Crystals of space group Cm: formation energy, volume per atom, density and band gap

Listed are 8 crystals of space group Cm with their formation energy, volume per atom, density and band gap, as calculated with AM05 in SIESTA.

```
crystal     formation energy (eV/atom)  volume per atom (Å³)  density (g/cm³)  band gap (eV)
GaIn5Sb5As                      -0.102                 33.23              5.5            0.0
AlGa2Sb3                        -0.124                 29.38              5.0            0.2
AlGa2As3                        -0.365                 23.31              4.6            0.7
Ga8SbAsP6                       -0.330                 21.86              4.5            0.6
MgZrS3                          -1.397                 21.78              3.2            0.4
AlGa2P3                         -0.434                 20.62              3.5            1.5
AlGa3In2N6                      -0.508                 12.71              6.0            0.7
AlGa2N3                         -0.934                 11.17              5.2            2.6
```

Crystals with a higher formation energy generally have a larger volume per atom. The tendency does not hold for AlGa3In2N6 and MgZrS3: the formation energy of AlGa3In2N6 is higher (-0.508 eV/atom against -1.397 eV/atom), while its volume per atom is smaller (12.71 Å³ against 21.78 Å³).